## Elastic constant C12 and transverse speed of sound of crystals of space group P3m1: calculated values

The table below lists the elastic constant C12 and transverse speed of sound of 18 crystals of space group P3m1, as they were calculated with LDA in SIESTA 5.4.2.

| crystal | C12 (GPa) | transverse speed of sound (km/s) |
|---|---|---|
| InAlSb2 | 34.63 | 2.28 |
| Mg2SeS | 47.48 | 2.38 |
| CdHgSeS | 57.09 | 1.31 |
| Zn2TeS | 48.32 | 2.21 |
| GaInSb2 | 34.84 | 2.10 |
| LiInS2 | 38.86 | 2.09 |
| MgZnO2 | 130.49 | 3.03 |
| ZnCdO2 | 112.95 | 1.91 |
| MgBeO2 | 112.78 | 4.31 |
| Zn3TeS2 | 58.67 | 2.37 |
| Al2PN | 77.13 | 4.54 |
| ZnCdHgSe3 | 57.34 | 1.43 |
| Pb3TeSeS | 30.70 | 1.97 |
| Hg2TeS | 53.82 | 1.16 |
| CdGeSe | 27.63 | 1.97 |
| Si5Sn | 56.31 | 3.74 |
| ZnCd2Se3 | 54.05 | 1.67 |
| Zn2AsBr | 59.80 | 1.56 |

The values of the elastic constant C12 were scattered without a clear pattern when set against the transverse speed of sound. Of all the crystals listed, Al2PN had the highest transverse speed of sound and Hg2TeS the lowest. For the 3 crystals that contain mercury, the mean transverse speed of sound was 1.30 km/s. For the rest of the table it was 2.54 km/s. Calculations of this kind did not show whether all of these crystals could be made, and some of them existed only on paper.